Calculated band gaps for crystals that contain zinc

Below, the table shows the band gaps of 7 crystals that contain zinc, as we calculate them with HSE06 in VASP. The crystal structures come from an earlier relaxation with PBEsol. The formula of each crystal fixes its mean atomic mass, so this column is not a result of the calculations.

```
crystal    structure  band gap (eV)  mean atomic mass (u)
Mg3ZnF8         C2/m           8.26                    24
K2MgZnF6       Fm-3m           8.15                    28
Zn2MoSiO7         Cm           3.76                    33
ZnSnO3           R3c           2.97                    46
ZnCd3Te4          Cm           1.70                   114
Zn3CuO4        Pm-3m           0.00                    40
ZnPb2Te3       P-3m1           0.00                   144
```

Crystals with a larger band gap tend to have a lower mean atomic mass. The trend breaks for ZnCd3Te4 and Zn3CuO4. Although the band gap of ZnCd3Te4 is larger (1.70 eV, compared with 0.00 eV for Zn3CuO4), the mean atomic mass of ZnCd3Te4 is higher (114 u, compared with 40 u).